**Mean nearest-neighbour distance and density of states near the Fermi level computed for a set of films that contain magnesium**

We calculated mean nearest-neighbour distance and density of states near the Fermi level for 9 films that contain magnesium. All values come from PBEsol calculations carried out in VASP 6.6.1.

\begin{tabular}{lrrrr}
\hline
crystal & crystal structure & film & mean nearest-neighbour distance (Å) & DOS within 0.2 eV of the Fermi level (states/eV per atom) \\
\hline
MgSb2(010) & P2\_1/m & 6.0 Å & 2.8739 & 0.3 \\
MgAg(110) & CsCl type & 13.9 Å & 2.8172 & 0.4 \\
Mg2Hg(100) & Pnma & 6.1 Å & 2.8529 & 0.4 \\
Mg2PtSi(10-10) & – & 7 Å, Mg at the surface & 2.5370 & 0.5 \\
MgBeFe2Ni2Si2(110) & – & 8 Å, Mg at the surface & 2.2983 & 0.6 \\
LaMg3(110) & Fm-3m & 5.3 Å & 3.1995 & 0.8 \\
Mg3Ru2(001) & P4\_132 & 3.4 Å & 2.6027 & 1.1 \\
MgCr4Al(110) & – & 8 Å, Mg at the surface & 2.3134 & 1.2 \\
YMg(110) & CsCl type & 16.1 Å & 3.2213 & 1.3 \\
\hline
\end{tabular}

The highest density of states near the Fermi level in the table belongs to YMg(110) (1.3 states/eV per atom), the lowest to MgSb2(010) (0.3 states/eV per atom). The mean nearest-neighbour distance and the density of states near the Fermi level vary largely independently of one another across the table. LaMg3(110) and YMg(110) have nearly the same mean nearest-neighbour distance (3.1995 Å and 3.2213 Å), yet their densities of states near the Fermi level differ clearly: 0.8 states/eV per atom and 1.3 states/eV per atom.